# Table of surface energy and mean nearest-neighbour distance for films with (110) faces

Below, 17 films with (110) faces are listed together with their surface energy and mean nearest-neighbour distance. All values were obtained from calculations with PET-OMat-S in UPET.

```json
[
  {"crystal": "Sn(110)", "crystal structure": "fcc", "film": "3.4 Å", "surface energy (J/m²)": 0.4, "mean nearest-neighbour distance (Å)": 3.170},
  {"crystal": "Cs2SnI4Br2(110)", "crystal structure": "Imm2", "film": "6.9 Å", "surface energy (J/m²)": 0.0, "mean nearest-neighbour distance (Å)": 3.029},
  {"crystal": "Mn2ZnAl(110)", "crystal structure": "P4/mmm", "film": "3.9 Å", "surface energy (J/m²)": 1.6, "mean nearest-neighbour distance (Å)": 2.627},
  {"crystal": "ZrPtGe(110)", "crystal structure": "half-Heusler", "film": "10.8 Å", "surface energy (J/m²)": 1.8, "mean nearest-neighbour distance (Å)": 2.622},
  {"crystal": "InP(110)", "crystal structure": "zinc blende", "film": "16.8 Å", "surface energy (J/m²)": 0.6, "mean nearest-neighbour distance (Å)": 2.564},
  {"crystal": "Al2FeIr(110)", "crystal structure": "Heusler", "film": "8.3 Å", "surface energy (J/m²)": 1.9, "mean nearest-neighbour distance (Å)": 2.536},
  {"crystal": "Ni2CuIr(110)", "crystal structure": "Pmmm", "film": "6.3 Å", "surface energy (J/m²)": 1.9, "mean nearest-neighbour distance (Å)": 2.522},
  {"crystal": "GaCo(110)", "crystal structure": "CsCl type", "film": "4.1 Å", "surface energy (J/m²)": 1.4, "mean nearest-neighbour distance (Å)": 2.521},
  {"crystal": "Al2Fe(110)", "crystal structure": "I4/mmm", "film": "6.3 Å", "surface energy (J/m²)": 1.7, "mean nearest-neighbour distance (Å)": 2.493},
  {"crystal": "SnSeS(110)", "crystal structure": "I4_1md", "film": "5.3 Å", "surface energy (J/m²)": 0.2, "mean nearest-neighbour distance (Å)": 2.467},
  {"crystal": "Si(110)", "crystal structure": "I4_1/amd", "film": "11.8 Å", "surface energy (J/m²)": 1.1, "mean nearest-neighbour distance (Å)": 2.457},
  {"crystal": "HfCo2Si(110)", "crystal structure": "P4/mmm", "film": "7.9 Å", "surface energy (J/m²)": 1.4, "mean nearest-neighbour distance (Å)": 2.431},
  {"crystal": "FeCo(110)", "crystal structure": "CsCl type", "film": "10.0 Å", "surface energy (J/m²)": 2.3, "mean nearest-neighbour distance (Å)": 2.423},
  {"crystal": "HfSnS4(110)", "crystal structure": "Imma", "film": "5.1 Å", "surface energy (J/m²)": 0.3, "mean nearest-neighbour distance (Å)": 2.414},
  {"crystal": "AlIn4N5(110)", "crystal structure": "C2/m", "film": "12.1 Å", "surface energy (J/m²)": 1.5, "mean nearest-neighbour distance (Å)": 2.129},
  {"crystal": "ScN(110)", "crystal structure": "rock salt", "film": "9.5 Å", "surface energy (J/m²)": 2.6, "mean nearest-neighbour distance (Å)": 2.120},
  {"crystal": "Ba2ZnMoO6(110)", "crystal structure": "Fm-3m", "film": "5.8 Å", "surface energy (J/m²)": 0.6, "mean nearest-neighbour distance (Å)": 2.071}
]
```

The largest mean nearest-neighbour distance in the table is found for Sn(110) (3.170 Å), the smallest for Ba2ZnMoO6(110) (2.071 Å). In the present data, the mean nearest-neighbour distance and the surface energy are not related in any evident way.